**Crystals that contain molybdenum: volume per atom and density**

Calculated volume per atom and density for 18 crystals that contain molybdenum. Method PET-OMAD-S, program UPET. Note on mean atomic mass: derived from the formula only.

| crystal | structure | mean atomic mass (u) | volume per atom (Å³) | density (g/cm³) |
|---|---|---|---|---|
| CoNiMoSi6 | I4mm | 42.5 | 13.6 | 5.188 |
| ZrAlMoN3 | I4mm | 42.7 | 10.1 | 7.036 |
| MoH | P4_2/mmc | 48.5 | 9.3 | 8.662 |
| W2MoTeO12 | Pmmm | 49.0 | 14.0 | 5.821 |
| BaMoO3 | cubic perovskite | 56.3 | 13.0 | 7.208 |
| AlMo3C2 | P6_3/mmc | 56.5 | 12.1 | 7.747 |
| TaMoN2 | Imm2 | 76.2 | 10.2 | 12.375 |
| Au2MoO4 | spinel | 79.1 | 14.5 | 9.073 |
| TiNbMo2 | Cmmm | 83.2 | 15.8 | 8.717 |
| WMo3N2 | P-4m2 | 83.3 | 11.8 | 11.712 |
| TaW2MoN4 | P3m1 | 87.6 | 11.9 | 12.218 |
| TiMo7 | P2/m | 89.9 | 15.3 | 9.762 |
| NbMo | Cmm2 | 94.4 | 16.3 | 9.592 |
| TiTaMo4 | P2/m | 102.1 | 15.6 | 10.835 |
| NbWMo6 | Pmmm | 106.6 | 15.6 | 11.331 |
| TiTaMo | Imma | 108.3 | 16.5 | 10.926 |
| WMo2 | C2/m | 125.2 | 15.5 | 13.451 |
| W7Mo | P-4m2 | 172.9 | 15.9 | 18.056 |

TiTaMo has the largest volume per atom in the table, 16.5 Å³. MoH has the smallest, 9.3 Å³. Crystals with a higher mean atomic mass mostly have a larger volume per atom as well. TaMoN2 vs CoNiMoSi6: the mean atomic mass of TaMoN2 is higher (76.2 u vs 42.5 u), its volume per atom smaller (10.2 Å³ vs 13.6 Å³). Contrary to the trend. Averaged over the 4 crystals that contain nitrogen, the volume per atom is 11.0 Å³. Over the rest it is 14.5 Å³. Mean atomic mass is almost the same for MoH and W2MoTeO12, 48.5 u and 49.0 u. Volume per atom differs clearly: 9.3 Å³ and 14.0 Å³.